The bulk modulus, elastic constant C33, shear modulus and formation energy of 10 crystals that contain germanium are given below. These values come from calculations with MACE-MPA-0 in MACE.

| crystal | structure | bulk modulus (GPa) | C33 (GPa) | shear modulus (GPa) | formation energy (eV/atom) |
|---|---|---|---|---|---|
| Mg2ZnGeO4 | P4/mmm | 136 | 173 | 50.0 | -1.869 |
| Si5GeC4 | I-4m2 | 170 | 271 | 87.2 | -0.083 |
| Ge2SnPb | R3m | 37 | 64 | 14.4 | 0.144 |
| In2CdGeAs4 | I-42m | 52 | 63 | 20.1 | -0.168 |
| Hf2Co4SiGe | P4/mmm | 185 | 313 | 71.6 | -0.375 |
| Ti3Ni3Si2Ge | P-6 | 167 | 257 | 79.0 | -0.750 |
| Pd4SiGe3 | I4mm | 112 | 240 | 33.3 | -0.403 |
| GeC | wurtzite | 177 | 385 | 109.0 | 0.383 |
| Ge2Sn | P3m1 | 58 | 100 | 23.7 | 0.040 |
| GaAuGeTe4 | I-4 | 27 | 40 | 13.3 | -0.186 |

The bulk modulus ranges from 27 GPa for GaAuGeTe4 to 185 GPa for Hf2Co4SiGe. So Hf2Co4SiGe has the highest value, and GaAuGeTe4 has the lowest. There is a general trend between the elastic constant C33 and the bulk modulus. It is not strict, but a higher elastic constant C33 mostly means a higher bulk modulus. An exception to the trend: Ge2SnPb has a higher elastic constant C33 than In2CdGeAs4 (64 GPa against 63 GPa), but a lower bulk modulus (37 GPa against 52 GPa). Of the crystals in the table, 4 contain silicon. Their average bulk modulus is 158 GPa. For the remaining crystals the average is 81 GPa.

These results do not show which crystals can actually be made. Some of the crystals are known only from calculations.